For 15 crystals that contain aluminium, the elastic constant C44, elastic constant C33, maximum zone-centre phonon frequency without LO shift and elastic constant C12 were calculated with SevenNet-0 in SevenNet and are given in the table. Whether all of these crystals can be made is not shown by the calculations. Some exist only on paper.

```
crystal,structure,C44 (GPa),C33 (GPa),"max. phonon at Γ, no LO shift (cm⁻¹)",C12 (GPa)
Al4Ni3Ru,P4/mmm,64,223,371.7,169
Al4Ni2RhRu,R-3m,32,269,281.3,152
Al4CoNi2Ru,R-3m,38,278,283.6,138
LaLuAl2O6,P4/mmm,109,348,853.2,136
AlCo2Ag,P-6m2,48,174,269.6,136
Al2CuPt,P4/mmm,27,136,282.9,119
LaScAl2O6,P-3m1,114,273,829.1,110
Zr4AlGeC2,P-6m2,51,179,486.9,85
CaLaAlO4,I4mm,88,219,689.4,84
Al2Cu2Au3Sn2,P3m1,4,76,252.6,82
MnAlInCu,P4mm,11,102,299.2,72
AlGaIn2Se6,P-6m2,18,77,323.2,63
VAlBi,P3_112,9,124,243.6,51
AlCuTe2,P3m1,14,79,345.5,43
LiAlSe2,R3m,13,47,455.0,32
```

The maximum zone-centre phonon frequency without LO shift and the elastic constant C44 tend to rise together across the table. LiAlSe2 has a higher maximum zone-centre phonon frequency without LO shift than AlCo2Ag, 455.0 cm⁻¹ against 269.6 cm⁻¹. Its elastic constant C44 is nevertheless lower, 13 GPa against 48 GPa. The maximum zone-centre phonon frequency without LO shift ranges from 243.6 cm⁻¹ for VAlBi to 853.2 cm⁻¹ for LaLuAl2O6.